## Data for films with (11-20) faces: ionisation energy and minimum direct gap

The 14 films with (11-20) faces below are listed with their ionisation energy and minimum direct gap, computed by PBE in SIESTA.

```json
[
  {"crystal": "MgSiN2(11-20)", "crystal structure": "P3m1", "film": "4.7 Å", "ionisation energy (eV)": 4.96, "minimum direct gap (eV)": 1.50},
  {"crystal": "LaInCu2O4(11-20)", "crystal structure": "–", "film": "8 Å, In at the surface", "ionisation energy (eV)": 5.06, "minimum direct gap (eV)": 1.28},
  {"crystal": "Al2InN3(11-20)", "crystal structure": "P3m1", "film": "9.8 Å", "ionisation energy (eV)": 5.11, "minimum direct gap (eV)": 1.19},
  {"crystal": "GaIn3As4(11-20)", "crystal structure": "R3m", "film": "4.3 Å", "ionisation energy (eV)": 5.12, "minimum direct gap (eV)": 1.83},
  {"crystal": "CsNaCl2(11-20)", "crystal structure": "R-3m", "film": "11.1 Å", "ionisation energy (eV)": 5.21, "minimum direct gap (eV)": 4.38},
  {"crystal": "MgZnTe2(11-20)", "crystal structure": "P3m1", "film": "11.2 Å", "ionisation energy (eV)": 5.45, "minimum direct gap (eV)": 2.29},
  {"crystal": "Mg2ZnCdO4(11-20)", "crystal structure": "P3m1", "film": "8.4 Å", "ionisation energy (eV)": 5.49, "minimum direct gap (eV)": 1.61},
  {"crystal": "Na3Ag2Cl5(11-20)", "crystal structure": "R-3m", "film": "8.1 Å", "ionisation energy (eV)": 5.58, "minimum direct gap (eV)": 2.88},
  {"crystal": "GaAlP2(11-20)", "crystal structure": "P3m1", "film": "7.8 Å", "ionisation energy (eV)": 5.59, "minimum direct gap (eV)": 1.94},
  {"crystal": "Cd5Se2S3(11-20)", "crystal structure": "R3m", "film": "6.4 Å", "ionisation energy (eV)": 5.68, "minimum direct gap (eV)": 1.82},
  {"crystal": "MgZn4S5(11-20)", "crystal structure": "R3m", "film": "5.8 Å", "ionisation energy (eV)": 6.04, "minimum direct gap (eV)": 3.00},
  {"crystal": "LaAlO3(11-20)", "crystal structure": "R-3c", "film": "10.8 Å", "ionisation energy (eV)": 6.10, "minimum direct gap (eV)": 3.76},
  {"crystal": "Mg2SeS(11-20)", "crystal structure": "P3m1", "film": "10.4 Å", "ionisation energy (eV)": 6.16, "minimum direct gap (eV)": 3.15},
  {"crystal": "LiTaO3(11-20)", "crystal structure": "R3c", "film": "10.4 Å", "ionisation energy (eV)": 6.49, "minimum direct gap (eV)": 3.39}
]
```

The table shows a broad positive relation between minimum direct gap and ionisation energy: a larger minimum direct gap usually accompanies a higher ionisation energy. Counter to this, CsNaCl2(11-20) combines a larger minimum direct gap than Cd5Se2S3(11-20) (4.38 eV against 1.82 eV) with a lower ionisation energy (5.21 eV against 5.68 eV). Mean minimum direct gap: 1.43 eV for the 3 crystals that contain indium, 2.70 eV for the rest. No crystal in the table exceeds CsNaCl2(11-20) in minimum direct gap (4.38 eV), and none falls below Al2InN3(11-20) (1.19 eV).